This entry collects work function and surface energy for 18 films with (0001) faces. None of the values is measured: I calculated all of them in VASP with PBE.

```
crystal         crystal structure    film  work function (eV)  surface energy (J/m²)
Li2AuP(0001)             P6_3/mmc  15.6 Å                 1.9                  0.392
NbC(0001)                P6_3/mmc   6.7 Å                 3.5                  1.641
Mg(0001)                     R-3m  13.1 Å                 3.7                  0.548
CuS(0001)                P6_3/mmc  22.0 Å                 3.7                  0.553
NbMo2(0001)             CdI2 type  14.0 Å                 3.9                  3.071
Fe4Co(0001)                  R-3m  12.3 Å                 3.9                  2.796
Fe2Ni(0001)                 P-3m1   7.4 Å                 3.9                  2.183
Hf3Sb(0001)              P6_3/mmc   7.7 Å                 4.0                  1.199
In3Ni2(0001)                P-3m1  21.5 Å                 4.2                  0.980
NbGe2(0001)                P6_222   6.8 Å                 4.2                  1.761
WSi2(0001)                 P6_422   6.6 Å                 4.3                  1.987
MnZn3(0001)              P6_3/mmc   6.5 Å                 4.4                  0.993
Cu(0001)                 P6_3/mmc   4.2 Å                 4.7                  1.263
ZnPd3(0001)              P6_3/mmc   4.5 Å                 4.9                  1.209
Fe2Ni9Pt(0001)              P-3m1  18.6 Å                 5.0                  2.095
Ni(0001)                      hcp  16.3 Å                 5.1                  1.829
Ni3S2(0001)                   R32   9.5 Å                 5.3                  1.234
Eu2O3(0001)                 P-3m1  11.9 Å                 5.3                  0.630
```

Between work function and surface energy there is no evident link in these data. Of the crystals listed, NbMo2(0001) has the highest surface energy, 3.071 J/m², and Li2AuP(0001) the lowest, 0.392 J/m².